### A data brief on boron-doped crystals: distance to the site's neighbours, change in volume per atom and substitution energy

Listed here are 7 boron-doped crystals together with their distance to the site's neighbours, change in volume per atom and substitution energy. The values come from PBEsol calculations run in VASP.

```
crystal,crystal structure,defect,mean distance to neighbours (Å),change in volume (%),substitution energy (eV)
TaMoCN,R3m,"B-doped, cell of 28 atoms",2.20,0.334,-0.181
Si6Ge5Sn,P3m1,"B-doped, cell of 36 atoms",2.12,-2.353,0.750
Ti2CrCN2,P-3m1,"B-doped, cell of 24 atoms",2.16,1.035,1.002
Zr2InC,P6_3/mmc,"B-doped, cell of 32 atoms",2.33,0.901,1.209
Ti4AlGaC2,P-6m2,"B-doped, cell of 32 atoms",2.14,0.903,1.550
Hf3CN2,P2/m,"B-doped, cell of 24 atoms",2.29,1.624,2.633
Ti4CN,I-4m2,"B-doped, cell of 30 atoms",2.15,1.286,3.973
```

As a rule, the change in volume per atom is larger where the substitution energy is higher, though the trend is not strict. The trend does not hold for B-doped Si6Ge5Sn and B-doped TaMoCN. Although B-doped Si6Ge5Sn has a higher substitution energy (0.750 eV versus −0.181 eV), its change in volume per atom is smaller, at −2.353 % compared with 0.334 %. The substitution energy is highest for B-doped Ti4CN and lowest for B-doped TaMoCN, with values of 3.973 eV and −0.181 eV.

The energies refer to neutral defects, formed by exchanging atoms with the pure elements.